The following table holds calculated transverse speed of sound, formation energy, volume per atom and shear modulus for 11 crystals of space group P2/m. The calculations used PET-MAD-S 1.6 and were run in UPET.

| crystal | transverse speed of sound (km/s) | formation energy (eV/atom) | volume per atom (Å³) | shear modulus (GPa) |
|---|---|---|---|---|
| ZrNbMo2 | 2.437 | 0.05 | 17.71 | 52 |
| W3Mo5 | 2.751 | 0.00 | 15.89 | 102 |
| TaW3 | 2.377 | -0.06 | 16.38 | 105 |
| Ta5W3 | 1.776 | -0.07 | 17.14 | 56 |
| TaWMo2 | 2.575 | -0.07 | 16.28 | 94 |
| Hf4Si3Ge | 2.073 | -0.46 | 17.83 | 44 |
| Ti4Si3Ge | 2.861 | -0.52 | 14.85 | 40 |
| Zr4Si3Ge | 2.452 | -0.58 | 18.79 | 35 |
| TiMo3N4 | 4.533 | -0.84 | 9.95 | 168 |
| Hf3Mo3CN5 | 2.716 | -1.00 | 10.98 | 84 |
| Sc3AlInN5 | 5.216 | -1.55 | 10.96 | 143 |

With 168 GPa, TiMo3N4 has the highest shear modulus of all, while the shear modulus of Zr4Si3Ge, 35 GPa, is the lowest in the table. The shear modulus and the volume per atom mostly move in opposite directions: crystals with a higher shear modulus usually show a smaller volume per atom. The tendency does not hold for TaW3 and Ti4Si3Ge. Although TaW3 has a higher shear modulus (105 GPa, compared with 40 GPa), its volume per atom is larger: 16.38 Å³ against 14.85 Å³. Taking the 3 crystals that contain nitrogen as a group, their mean shear modulus is 132 GPa, against 66 GPa for all others. For Ti4Si3Ge 40 GPa, Zr4Si3Ge 35 GPa, Hf4Si3Ge 44 GPa, the shear modulus does not move steadily up or down as the changing element descends the group.